**Lattice parameter c and density of crystals of the NiAs type**

Using GPAW with PW91, we computed the lattice parameter c and density of 10 crystals of the NiAs type. The table summarizes the results. No calculation is needed for the mean atomic mass, which the formula fixes. Compared with measurement, PW91 usually gives slightly larger volumes and hence slightly lower densities.

| crystal | mean atomic mass (u) | c (Å) | density (g/cm³) |
|---|---|---|---|
| LuTe | 151.3 | 7.68 | 9.1 |
| ScTe | 86.3 | 6.97 | 5.6 |
| NbCu | 78.2 | 4.74 | 7.8 |
| ZrC | 51.6 | 5.27 | 6.6 |
| NiSb | 90.2 | 5.17 | 8.5 |
| YTe | 108.3 | 7.61 | 6.1 |
| NiTe | 93.1 | 5.29 | 8.4 |
| GaSe | 74.3 | 6.75 | 5.8 |
| AlCu | 45.3 | 5.02 | 4.8 |
| GaN | 41.9 | 5.12 | 6.9 |

The largest lattice parameter c in the table belongs to LuTe (7.68 Å), the smallest to NbCu (4.74 Å). As the lattice parameter c rises, the mean atomic mass mostly rises too, though not in every case. Compare GaSe and NiSb: GaSe has the larger lattice parameter c, 6.75 Å against 5.17 Å, yet its mean atomic mass of 74.3 u is lower than the 90.2 u found for NiSb. For NiSb and GaN, the lattice parameter c barely differs (5.17 Å, 5.12 Å), while the mean atomic mass does (90.2 u, 41.9 u).